The table below lists the densities of states near the Fermi level of 11 crystals that contain cadmium, calculated with PW91 in FLEUR. Prior to these calculations, all structures were relaxed with PBEsol. The column for mean atomic mass is derived from the chemical formulae rather than from the calculations.

```
crystal,structure,DOS within 0.2 eV of the Fermi level (states/eV per atom),mean atomic mass (u)
CdAu,CsCl type,0.248,155
CdSnSb2,P3m1,0.262,119
CdCu,P4mm,0.282,88
InCd3,Immm,0.320,113
CaTiCd4Sb4,P2/m,0.409,102
CdAuPdPt,P2/m,0.484,153
CdCu3O4,Pm-3m,0.702,46
CdCuO2,P3m1,0.798,52
TiCdAg2O4,P-3m1,0.876,55
ZrCd2,cubic Laves,1.350,105
NaCdO2,R-3m,1.373,42
```

The density of states near the Fermi level ranges from 0.248 states/eV per atom for CdAu to 1.373 states/eV per atom for NaCdO2. In the majority of cases, the crystals of higher mean atomic mass are those of lower density of states near the Fermi level. CdAuPdPt and CdCu go against this tendency. CdAuPdPt has the higher mean atomic mass of the two (153 u against 88 u). Yet its density of states near the Fermi level is higher: 0.484 states/eV per atom against 0.282 states/eV per atom. Of the crystals in the table, 4 contain oxygen. Their density of states near the Fermi level averages 0.937 states/eV per atom, against 0.479 states/eV per atom for the others.